Crystals that contain lithium: band gap and mean nearest-neighbour distance

This table covers 10 crystals that contain lithium. For each, it gives the band gap and mean nearest-neighbour distance, calculated with PBE+D3(BJ) in GPAW.

```
crystal            band gap (eV)  mean nearest-neighbour distance (Å)
LiF (rock salt)             9.06                                 2.01
Li2NbPS6 (R3)               0.69                                 2.17
LiScS2 (P3m1)               0.71                                 2.39
LiCu2 (P6/mmm)              0.00                                 2.41
LiMo3S6 (P-3m1)             0.00                                 2.43
Li2Ga2Se3S (P3m1)           0.00                                 2.45
LiCl (rock salt)            6.66                                 2.52
LiBr (rock salt)            5.23                                 2.69
Li3Hg (Fm-3m)               0.00                                 2.76
LiI (rock salt)             4.36                                 2.93
```

The band gap does not follow the mean nearest-neighbour distance in any clear way here. Along LiF 9.06 eV, LiCl 6.66 eV, LiBr 5.23 eV, LiI 4.36 eV, the band gap goes down at each step. The series differs in one element, which moves down its group.